The following table holds the band gap and ionisation energy of 9 films with (100) faces. The values come from calculations in GPAW 26.7.0 with HSE06@PBE. Before these calculations, all structures had been relaxed with PBE.

\begin{tabular}{lrrrr}
\hline
crystal & crystal structure & film & band gap (eV) & ionisation energy (eV) \\
\hline
KMgSb(100) & P4/nmm & 14.5 Å & 1.6 & 3.97 \\
LiBeP(100) & P4/nmm & 5.4 Å & 1.5 & 4.89 \\
In3SbAsP(100) & – & 9 Å, As at the surface & 1.1 & 5.00 \\
AlGa2As3(100) & Imm2 & 8.1 Å & 1.8 & 5.48 \\
Ga6AsP5(100) & C2 & 5.9 Å & 1.0 & 5.69 \\
GaAlN2(100) & Pmn2\_1 & 4.8 Å & 2.8 & 6.33 \\
ZrO2(100) & – & 7 Å, O at the surface & 5.5 & 8.65 \\
HfO2(100) & P4\_2/mnm & 12.1 Å & 5.8 & 8.98 \\
SnO2(100) & rutile & 9.7 Å & 3.0 & 9.42 \\
\hline
\end{tabular}

Of all entries, HfO2(100) has the largest band gap (5.8 eV) and Ga6AsP5(100) the smallest band gap (1.0 eV). Ordering the crystals by ionisation energy shows that the band gap is generally larger where the ionisation energy is higher. Compared with KMgSb(100), Ga6AsP5(100) has a higher ionisation energy (5.69 eV against 3.97 eV) but a band gap that is smaller (1.0 eV against 1.6 eV). This pair runs against the tendency. For the 3 crystals that contain oxygen, the mean band gap is 4.8 eV. The remaining entries average 1.6 eV.